The following 10 crystals that contain indium were calculated with PBEsol in VASP 6.6.1, and the table reports their density of states near the Fermi level, formation energy and mean nearest-neighbour distance.

| crystal | structure | DOS within 0.2 eV of the Fermi level (states/eV per atom) | formation energy (eV/atom) | mean nearest-neighbour distance (Å) |
|---|---|---|---|---|
| In3SbN2 | Imm2 | 0.213 | 0.1379 | 2.285 |
| In2Cu | C2/m | 0.333 | 0.0980 | 2.693 |
| Zn3In2 | R-3m | 0.285 | 0.0962 | 2.676 |
| In2AgSn2 | I4mm | 0.453 | 0.0030 | 3.100 |
| Ga3In2Sb5 | R3m | 0.036 | −0.0820 | 2.682 |
| In2Ir | P4/mmm | 0.291 | −0.1149 | 2.785 |
| Ti3In | P4/mmm | 1.688 | −0.1173 | 2.799 |
| Li4InAgSi2 | R-3m | 0.318 | −0.1581 | 2.631 |
| Al2InAs2N | Imm2 | 0.065 | −0.2913 | 2.256 |
| ScZr2InN4 | Cmmm | 0.237 | −1.3830 | 2.263 |

Of all entries, Ti3In shows the highest density of states near the Fermi level (1.688 states/eV per atom). At the other end stands Ga3In2Sb5, with 0.036 states/eV per atom. Crystals with a higher density of states near the Fermi level tend to have a larger mean nearest-neighbour distance as well, although the trend is not without exceptions. ScZr2InN4 and Ga3In2Sb5 run counter to this tendency. ScZr2InN4 has the higher density of states near the Fermi level of the two, 0.237 states/eV per atom against 0.036 states/eV per atom, but a smaller mean nearest-neighbour distance, 2.263 Å against 2.682 Å.